For 7 crystals of space group P4/nmm I calculated the mean nearest-neighbour distance, lattice parameter c and density of states near the Fermi level with revTPSS, using VASP. The results are in the table.

| crystal | mean nearest-neighbour distance (Å) | c (Å) | DOS within 0.2 eV of the Fermi level (states/eV per atom) |
|---|---|---|---|
| YAuAs2 | 2.82 | 9.91 | 0.3 |
| IrRu | 2.68 | 7.62 | 0.9 |
| RhRu | 2.67 | 7.59 | 1.0 |
| YCuAs2 | 2.66 | 9.71 | 0.2 |
| PdRu | 2.64 | 7.71 | 1.0 |
| MgCuAs | 2.52 | 6.26 | 0.3 |
| NiRu | 2.51 | 7.04 | 1.3 |

Sorting by mean nearest-neighbour distance roughly sorts by lattice parameter c too, since larger mean nearest-neighbour distances tend to come with larger lattice parameters c. I note IrRu against YCuAs2 as an exception: the mean nearest-neighbour distance is 2.68 Å vs. 2.66 Å, so the mean nearest-neighbour distance of IrRu is larger, while its lattice parameter c, 7.62 Å, is smaller than the 9.71 Å I get for YCuAs2. Mean lattice parameter c: 7.49 Å for the 4 crystals that contain ruthenium, 8.63 Å for the others. I get the largest lattice parameter c for YAuAs2, at 9.91 Å, and the smallest lattice parameter c for MgCuAs, at 6.26 Å. For RhRu I get a mean nearest-neighbour distance of 2.67 Å and for YCuAs2 one of 2.66 Å, so nearly the same. Their lattice parameters c, 7.59 Å and 9.71 Å, are clearly apart.